Calculated values of mean nearest-neighbour distance, density, formation energy and effective hole mass for crystals of space group Pm that contain sulfur

The table below lists 14 crystals of space group Pm that contain sulfur together with their mean nearest-neighbour distance, density, formation energy and effective hole mass, all of which were calculated with PBE+D3(BJ) in VASP 6.6.1.

```
crystal         mean nearest-neighbour distance (Å)  density (g/cm³)  formation energy (eV/atom)  hole mass (mₑ)
Sb8Te5S7                                       2.65              5.6                       -0.23            0.44
Bi4Sb4TeSe5S6                                  2.79              6.4                       -0.32            0.46
W2Mo2Te5SeS2                                   2.57              8.4                       -0.39            1.50
Sn2SeS3                                        2.61              4.9                       -0.48            0.73
GaIn3Se3S                                      2.54              5.2                       -0.51            0.14
AlGa3In4Se5S3                                  2.47              4.8                       -0.56            0.24
Al2Ga2In4Se5S3                                 2.46              4.6                       -0.59            0.27
Mo4TeSe6S                                      2.51              7.0                       -0.66            1.07
Mo4Te2SeS5                                     2.46              6.3                       -0.75            0.91
W2Mo2Se5S3                                     2.46              7.7                       -0.75            0.86
Bi4S4BrCl3                                     2.74              6.2                       -0.77            0.73
W2Mo2Se3S5                                     2.43              7.2                       -0.84            0.80
Mo4TeSeS6                                      2.44              5.9                       -0.85            0.87
W2Mo2SeS7                                      2.41              6.8                       -0.93            0.72
```

Crystals with a higher formation energy tend to have a larger mean nearest-neighbour distance as well, although this is a tendency rather than a strict rule. Compare AlGa3In4Se5S3 with Bi4S4BrCl3: AlGa3In4Se5S3 has the higher formation energy, -0.56 eV/atom against -0.77 eV/atom, while its mean nearest-neighbour distance of 2.47 Å is smaller than the 2.74 Å of Bi4S4BrCl3. Grouping the table in two, the 7 crystals that contain molybdenum reach a mean formation energy of -0.74 eV/atom, and the other crystals one of -0.49 eV/atom.